**Calculated density of states near the Fermi level and work function of films that contain bismuth**

We calculate density of states near the Fermi level and work function for 8 films that contain bismuth with LDA, using SIESTA, and list them below. A prior relaxation with PBEsol supplies the structures used here.

\begin{tabular}{lrrrr}
\hline
crystal & crystal structure & film & DOS within 0.2 eV of the Fermi level (states/eV per atom) & work function (eV) \\
\hline
Ti10Ta5Bi3Sb2(110) & – & 12 Å, Sb at the surface & 0.87 & 4.15 \\
Ti2TaBi(110) & – & 12 Å, Bi at the surface & 0.87 & 4.08 \\
Pt2Bi3Sb(0001) & R-3 & 11.9 Å & 0.61 & 4.25 \\
InNi2AuBi(11-20) & P3m1 & 8.7 Å & 0.54 & 4.55 \\
Ni3Sn2Bi2(110) & C2/m & 11.6 Å & 0.49 & 4.41 \\
MgBi(11-20) & WC type & 3.6 Å & 0.43 & 3.80 \\
Mn3BiSb2(10-10) & – & 10 Å, Bi at the surface & 0.79 & 4.42 \\
NiBi(10-10) & NiAs type & 7.1 Å & 0.94 & 4.40 \\
\hline
\end{tabular}

In this set, densities of states near the Fermi level do not follow work functions in any clear way. With almost equal work functions (4.41 eV and 4.42 eV), Ni3Sn2Bi2(110) and Mn3BiSb2(10-10) still differ clearly in density of states near the Fermi level: 0.49 states/eV per atom against 0.79 states/eV per atom.